### Minimum optical phonon frequency and lattice parameter a of crystals of space group P-4m2 that contain bismuth

Below are the minimum optical phonon frequency and lattice parameter a of 8 crystals of space group P-4m2 that contain bismuth. All values were calculated with PBE using the unnamed plane-wave code.

\begin{tabular}{lrr}
\hline
crystal & min. optical phonon at Γ (cm⁻¹) & a (Å) \\
\hline
Ga6BiSb5 & 32.59 & 4.42 \\
Ba3Ca3InBiO2 & -126.43 & 5.25 \\
Al6BiSb5 & 38.56 & 4.43 \\
In6BiSb5 & 24.77 & 4.72 \\
Al2GaBiSb4 & 26.07 & 4.48 \\
Ba3Ca3AlBiO2 & -109.64 & 5.21 \\
Tl6BiSb5 & 12.78 & 4.83 \\
AlGaBi2 & 34.67 & 4.57 \\
\hline
\end{tabular}

Where the minimum optical phonon frequency is higher, the lattice parameter a is usually smaller. A case that breaks the pattern is Al6BiSb5 next to Ga6BiSb5. Its minimum optical phonon frequency is higher, 38.56 cm⁻¹ compared with 32.59 cm⁻¹, and still its lattice parameter a is larger, 4.43 Å compared with 4.42 Å. For the 5 crystals that contain antimony, the minimum optical phonon frequency comes to 26.95 cm⁻¹ on average, against -67.13 cm⁻¹ for the remaining ones.

A quick reading guide for the phonon table: negative values mark imaginary frequencies. Where one appears, the structure is not stable in this form.